# The band gaps of crystals that contain selenium compared

Consider the 11 crystals that contain selenium in the table below, whose band gaps have been obtained from WC calculations run in GPAW. We start from structures that had already been relaxed with r2SCAN. The mean atomic mass is fixed by the formula, so it is not among the calculated results.

\begin{tabular}{lrrr}
\hline
crystal & structure & band gap (eV) & mean atomic mass (u) \\
\hline
Mg2SeS & P-4m2 & 2.6 & 39.91 \\
MgZnSeS & P3m1 & 1.8 & 50.18 \\
Ga2TeSe2 & I4\_1md & 1.7 & 85.00 \\
LiInSe2 & Pna2\_1 & 1.6 & 69.93 \\
Zn2SeS & P3m1 & 1.3 & 60.45 \\
Zn4TeSe2S & I-42m & 1.2 & 72.39 \\
CdPbTeSe & P3m1 & 0.7 & 131.55 \\
Pb4SeS3 & Pmmm & 0.2 & 125.49 \\
PdSeS & P2\_13 & 0.0 & 72.48 \\
ZrSnSe4 & Cmmm & 0.0 & 87.64 \\
HfTi3Se8 & C2/m & 0.0 & 79.49 \\
\hline
\end{tabular}

The mean atomic mass and the band gap tend to move in opposite directions: where the mean atomic mass is higher, the band gap is usually smaller. Ga2TeSe2 and Zn4TeSe2S go against this tendency. Ga2TeSe2 has the higher mean atomic mass (85.00 u against 72.39 u), yet its band gap is larger: 1.7 eV against 1.2 eV. The crystals Zn4TeSe2S and PdSeS have nearly the same mean atomic mass, 72.39 u and 72.48 u, yet their band gap differs clearly: 1.2 eV against 0.0 eV.